### Comparison of crystals of space group P-31m by elastic constant C33 and Debye temperature

Calculated values of elastic constant C33 and Debye temperature for 7 crystals of space group P-31m are collected in the table. All calculations used r2SCAN and were run in the unnamed plane-wave code.

```
crystal	C33 (GPa)	elastic Debye temperature (K)
Mn2FeP6C6	96	430
Mn2ZnO6	195	538
Mn2N	381	640
Mo2N	405	533
Co7Ni2	425	495
Cr2N	433	736
W2N	450	398
```

Between the elastic constant C33 and the Debye temperature of these crystals there is no clear connection.